For 9 point defects in crystals that contain tantalum, density of states near the Fermi level and outward shift of the neighbours were computed with LDA, using VASP 6.6.1, and are collected below.

| crystal | crystal structure | defect | DOS within 0.4 eV of the Fermi level (states/eV per atom) | mean outward shift of neighbours (Å) |
|---|---|---|---|---|
| TaSiC2 | P3m1 | C vacancy (site 4 of 6), cell of 35 atoms | 0.3 | 0.22 |
| TaS2 | – | S vacancy, sheet, cell of 35 atoms | 0.3 | 0.42 |
| Ta3Nb2C5 | C2/m | C vacancy (site 2 of 3), cell of 29 atoms | 0.3 | 0.08 |
| TaNbC2 | P4/mmm | C vacancy (next to 2 Nb and 4 Ta), cell of 31 atoms | 0.4 | 0.08 |
| Ta3SnS6 | P6_3/mcm | Sn vacancy, cell of 39 atoms | 0.4 | −0.14 |
| ZrHfTa2Si4 | Pmm2 | Ta-on-Zr antisite, cell of 32 atoms | 0.5 | −0.03 |
| TaNbC | P2/m | Ta vacancy, cell of 23 atoms | 0.5 | 0.07 |
| Ti2TaRu3 | P4/mmm | Ru-on-Ti antisite, cell of 24 atoms | 0.7 | 0.07 |
| TaCo3CuW | R3m | Cu-on-W antisite, cell of 24 atoms | 1.2 | 0.00 |

Crystals with a larger outward shift of the neighbours tend to have a lower density of states near the Fermi level, though not in every case. An exception is the Ru-on-Ti antisite in Ti2TaRu3 against the Sn vacancy in Ta3SnS6. Its outward shift of the neighbours is larger (0.07 Å against −0.14 Å), yet its density of states near the Fermi level is higher (0.7 states/eV per atom against 0.4 states/eV per atom). The S vacancy in TaS2 has the largest outward shift of the neighbours of the set, 0.42 Å, while the smallest outward shift of the neighbours is that of the Sn vacancy in Ta3SnS6, −0.14 Å.